# Calculated values of band gap and volume per atom for crystals that contain boron

Calculations with RPBE+D3 in VASP were carried out for 11 crystals that contain boron. The resulting band gap and volume per atom are summarized in the table. No calculation is required for the mean atomic mass, which is determined by the formula.

| crystal | structure | band gap (eV) | mean atomic mass (u) | volume per atom (Å³) |
|---|---|---|---|---|
| InB3P4 | P-43m | 0.00 | 34 | 14.86 |
| InB3Sb4 | P-43m | 0.00 | 79 | 22.40 |
| InB3As4 | P-43m | 0.00 | 56 | 17.41 |
| InBSb2 | R3m | 0.00 | 92 | 26.57 |
| InBP2 | P-4m2 | 0.20 | 47 | 17.88 |
| GaBP2 | P-4m2 | 0.43 | 36 | 15.75 |
| AlBP2 | P-4m2 | 0.75 | 25 | 15.86 |
| B2SbAs | P-4m2 | 0.86 | 55 | 16.07 |
| AlB3As4 | P-43m | 0.88 | 45 | 16.22 |
| InB3N4 | P-43m | 3.44 | 25 | 8.14 |
| KBH4 | F-43m | 6.47 | 9 | 13.07 |

The largest volume per atom in the table is found for InBSb2 (26.57 Å³), and the smallest volume per atom for InB3N4 (8.14 Å³). In most cases, the mean atomic mass is higher where the volume per atom is larger.

An exception to this tendency is provided by AlBP2 and InB3P4: AlBP2 has the larger volume per atom of the two (15.86 Å³ against 14.86 Å³), yet its mean atomic mass (25 u) is lower than that of InB3P4 (34 u). The 3 crystals that contain antimony have a mean volume per atom of 21.68 Å³, compared with 14.90 Å³ for the remaining crystals.